Mean nearest-neighbour distance, bulk modulus and shear modulus across crystals that contain niobium

Let's look at 12 crystals that contain niobium. We use the unnamed code with PBEsol to calculate their mean nearest-neighbour distance, bulk modulus and shear modulus, and the table sums them up.

\begin{tabular}{lrrrr}
\hline
crystal & structure & mean nearest-neighbour distance (Å) & bulk modulus (GPa) & shear modulus (GPa) \\
\hline
Ti7NbN8 & C2/m & 2.10 & 304 & 193.7 \\
TaNbVC3 & I4mm & 2.12 & 319 & 216.7 \\
NbAlC2 & R-3m & 2.17 & 252 & 139.3 \\
Nb6AlSiC4 & P-6m2 & 2.28 & 229 & 137.0 \\
Nb2AlN & R-3m & 2.35 & 180 & 32.4 \\
Nb2P3 & P-6m2 & 2.36 & 156 & 83.5 \\
NbMoSi & Fmmm & 2.56 & 228 & 111.4 \\
NbRuMo2 & P4/mmm & 2.71 & 263 & 94.2 \\
NbRuMo2 & F-43m & 2.71 & 267 & 101.6 \\
Nb2Mo & P-3m1 & 2.76 & 211 & 56.6 \\
TiNbAl2 & P4/mmm & 2.80 & 137 & 67.3 \\
TaNb7 & I4/mmm & 2.83 & 186 & 35.1 \\
\hline
\end{tabular}

If we compare any two crystals, the one with the higher shear modulus most often has the smaller mean nearest-neighbour distance. Take NbRuMo2 (P4/mmm) and Nb2AlN. The shear modulus of NbRuMo2 (P4/mmm) is higher, 94.2 GPa against 32.4 GPa, but its mean nearest-neighbour distance, 2.71 Å, is larger than that of Nb2AlN, 2.35 Å.

The same thing happens with NbRuMo2 (F-43m) and Nb2P3. Going from Nb2P3 to NbRuMo2 (F-43m), the shear modulus rises from 83.5 GPa to 101.6 GPa, and still the mean nearest-neighbour distance of NbRuMo2 (F-43m), at 2.71 Å, is larger than the 2.36 Å of Nb2P3. Of all these crystals, Ti7NbN8 shows the smallest mean nearest-neighbour distance at 2.10 Å, while TaNb7 reaches 2.83 Å, the largest mean nearest-neighbour distance here.